This table lists the volumes per atom of 17 crystals of 5 elements, calculated with PET-OMat-S in UPET 0.3.1. The mean atomic mass isn't a calculated result. It follows directly from the formula.

```
crystal	structure	volume per atom (Å³)	mean atomic mass (u)
CsKBa4As2Br4	Imm2	41.22	99.23
MnCuAgSiTe4	I-4	29.25	95.60
Ta3Nb2VAs3P3	C2	16.53	91.44
AlGa2In3Te4S4	Pm	27.80	82.11
TiNbAl3PtRu4	Amm2	14.57	82.11
Si3Ge4SnPbC	Cm	22.11	71.27
Al2GaIn3As3P3	Cm	24.98	65.49
CaTaFePbO6	F-43m	12.39	58.01
TiZnCu2Se2S2	Ama2	20.83	57.80
BaSrHfTiO6	F-43m	13.56	54.73
NaSrLaWO6	F-43m	15.84	52.94
BaSrZrNbO6	F-43m	14.46	50.51
Ba3NbGa3Si2O14	P321	14.87	43.23
KCdCO3F	P-6m2	14.70	32.93
SrCaGa2H2F8	I4/mmm	13.87	30.08
Sc2Al4GaBN8	I-4m2	11.13	24.40
Al8SiCS2N4	Amm2	14.06	23.51
```

The mean atomic mass and the volume per atom mostly move together, so a higher mean atomic mass usually means a larger volume per atom. CaTaFePbO6 and KCdCO3F go against the trend. With 58.01 u against 32.93 u, CaTaFePbO6 has the higher mean atomic mass, yet its volume per atom of 12.39 Å³ is smaller than the 14.70 Å³ of KCdCO3F. Among these, CsKBa4As2Br4 has the largest volume per atom (41.22 Å³) and Sc2Al4GaBN8 has the smallest volume per atom (11.13 Å³). For the 3 crystals that contain arsenic, the mean volume per atom comes to 27.58 Å³. The remaining crystals average 17.10 Å³.